# Computed mean nearest-neighbour distance, shear modulus and formation energy across crystals of space group P2/m

The table lists the mean nearest-neighbour distance, shear modulus and formation energy of 8 crystals of space group P2/m. All values were calculated with SevenNet-l3i5 in SevenNet. Whether each crystal can be made is not known from these calculations. Some are paper structures only.

```
crystal       mean nearest-neighbour distance (Å)  shear modulus (GPa)  formation energy (eV/atom)
TiMo3N4                                      2.16                  119                     −0.7087
MnCoB8                                       1.78                  114                     −0.2615
Si2GeSnO8                                    1.83                  140                     −2.0302
Co5Ni                                        2.47                   74                     −0.0162
Ni2CuPdSn4                                   2.62                   20                     −0.2569
Al4Co3Ni2Ru3                                 2.49                   72                     −0.3957
Mg4ZnSnO6                                    2.14                   32                     −2.0335
YSc2AlN4                                     2.23                  101                     −1.5352
```

A larger mean nearest-neighbour distance usually goes with a lower shear modulus in this table. Compare Co5Ni and Mg4ZnSnO6. Co5Ni has the larger mean nearest-neighbour distance, 2.47 Å against 2.14 Å. Its shear modulus, 74 GPa, is still higher than the 32 GPa of Mg4ZnSnO6. TiMo3N4 and Mg4ZnSnO6 have nearly the same mean nearest-neighbour distance, 2.16 Å and 2.14 Å. Their shear modulus differs clearly: 119 GPa against 32 GPa.